## Calculated electron affinity, ionisation energy and minimum direct gap for films that contain selenium

Below are the electron affinity, ionisation energy and minimum direct gap of 7 films that contain selenium. All values were calculated with PBEsol+D3 using GPAW 26.7.0. For the geometry, we relied on structures relaxed earlier with PBEsol.

```json
[
  {"crystal": "MgSe(10-10)", "crystal structure": "wurtzite", "film": "14.6 Å", "electron affinity (eV)": 3.70, "ionisation energy (eV)": 6.24, "minimum direct gap (eV)": 2.545},
  {"crystal": "In2SeS(100)", "crystal structure": "Pmn2_1", "film": "4.0 Å", "electron affinity (eV)": 4.08, "ionisation energy (eV)": 5.31, "minimum direct gap (eV)": 1.355},
  {"crystal": "MgCd3Se2S2(010)", "crystal structure": "Cm", "film": "6.3 Å", "electron affinity (eV)": 3.99, "ionisation energy (eV)": 5.92, "minimum direct gap (eV)": 1.934},
  {"crystal": "Bi2SeO2(101)", "crystal structure": "I4/mmm", "film": "3.7 Å", "electron affinity (eV)": 3.29, "ionisation energy (eV)": 4.88, "minimum direct gap (eV)": 1.864},
  {"crystal": "Bi2TeSe(11-20)", "crystal structure": "R-3m", "film": "4.7 Å", "electron affinity (eV)": 4.04, "ionisation energy (eV)": 4.23, "minimum direct gap (eV)": 0.243},
  {"crystal": "Cd2HgTe2Se(11-20)", "crystal structure": "P3m1", "film": "9.0 Å", "electron affinity (eV)": 4.20, "ionisation energy (eV)": 5.26, "minimum direct gap (eV)": 1.060},
  {"crystal": "Cu4SeO(110)", "crystal structure": "P-43m", "film": "6.6 Å", "electron affinity (eV)": 4.35, "ionisation energy (eV)": 4.90, "minimum direct gap (eV)": 0.907}
]
```

On the whole, the minimum direct gap goes down as the electron affinity goes up, although some crystals may not fit the trend. Compare Cd2HgTe2Se(11-20) with Bi2TeSe(11-20). The electron affinity is larger for Cd2HgTe2Se(11-20) (4.20 eV against 4.04 eV), but the minimum direct gap of Cd2HgTe2Se(11-20) is larger (1.060 eV against 0.243 eV). Of the crystals in the table, Cu4SeO(110) has the largest electron affinity, at 4.35 eV, and Bi2SeO2(101) the smallest, at 3.29 eV.